### Table of density, longitudinal speed of sound, maximum zone-centre phonon frequency without LO shift and transverse speed of sound for crystals of space group Pm

For each of 11 crystals of space group Pm, the table gives density, longitudinal speed of sound, maximum zone-centre phonon frequency without LO shift and transverse speed of sound. Values are results of PET-MAD-S 1.6 calculations carried out with UPET 0.3.1.

```
crystal         density (g/cm³)  longitudinal speed of sound (km/s)  max. phonon at Γ, no LO shift (cm⁻¹)  transverse speed of sound (km/s)
Zn3CdSeS3                 4.620                                 4.7                                327.79                              2.39
Si5PbN8                   4.778                                 7.7                               1020.85                              4.26
AlIn5As4P2                5.028                                 4.4                                359.91                              2.39
Al2GaIn5Sb2As6            5.204                                 4.2                                360.66                              2.31
Al2InSbN4                 5.374                                 5.9                                750.92                              2.58
Zr3TiN2                   6.395                                 6.6                                532.48                              3.64
Zr3NbSi2Ge2               6.715                                 6.0                                348.71                              3.49
GaAuAsP                   7.078                                 3.8                                362.39                              1.67
WSiC2                     8.477                                 6.5                                902.74                              3.27
ZrIr3Si3Ge               10.874                                 4.8                                440.13                              2.59
Pt2WMo                   18.195                                 4.8                                228.16                              2.52
```

Of the crystals listed, Si5PbN8 has the highest longitudinal speed of sound, at 7.7 km/s, and GaAuAsP the lowest, at 3.8 km/s. In general, the longitudinal speed of sound is higher where the transverse speed of sound is higher. The relation is a tendency, not a rule.

The tendency does not hold for Zr3NbSi2Ge2 compared with WSiC2. With a higher transverse speed of sound (3.49 km/s, against 3.27 km/s for WSiC2), Zr3NbSi2Ge2 has a lower longitudinal speed of sound, 6.0 km/s against 6.5 km/s. The mean longitudinal speed of sound is 6.7 km/s over the 3 crystals that contain nitrogen and 4.9 km/s over all other entries.